We calculated the elastic constant C11, shear modulus and mean nearest-neighbour distance of 16 crystals that contain gold with PBE, using VASP. The results are listed below.

| crystal | C11 (GPa) | shear modulus (GPa) | mean nearest-neighbour distance (Å) |
|---|---|---|---|
| Ta3Au (Pm-3n) | 392 | 69.75 | 2.6968 |
| Nb3Au (Pm-3n) | 346 | 67.28 | 2.6928 |
| Be5Au (F-43m) | 313 | 118.62 | 2.2814 |
| ScGaAu2O4 (P-3m1) | 196 | 46.82 | 2.0726 |
| Zr4CoAu (I422) | 168 | 22.02 | 2.7846 |
| KAuSeO6 (P312) | 161 | 26.50 | 1.9623 |
| TiAu (CsCl type) | 149 | 33.62 | 2.8345 |
| MnAu (CsCl type) | 132 | 34.72 | 2.7700 |
| ScAuGe (half-Heusler) | 128 | 39.05 | 2.7211 |
| ScZn2Au (Heusler) | 118 | 36.23 | 2.7845 |
| Li7Au2N3 (R-3m) | 107 | 38.57 | 2.0483 |
| AlAuS2 (P6_3/mmc) | 105 | 31.30 | 2.3399 |
| ScAuHg2 (Heusler) | 88 | 15.08 | 2.9820 |
| Li2AgAu (Heusler) | 55 | 15.15 | 2.7206 |
| CsAu3PCl (P3m1) | 29 | 4.49 | 2.5901 |
| CsAu3Se2 (P-3m1) | 12 | 2.81 | 2.7109 |

The shear modulus is highest for Be5Au, at 118.62 GPa, and lowest for CsAu3Se2, at 2.81 GPa. Compared pair by pair, the crystal whose shear modulus is higher usually has the higher elastic constant C11 too. Li7Au2N3 and Zr4CoAu run counter to this tendency. The shear modulus of Li7Au2N3 (38.57 GPa) exceeds that of Zr4CoAu (22.02 GPa), whereas the elastic constant C11 of Li7Au2N3 (107 GPa) is lower than that of Zr4CoAu (168 GPa).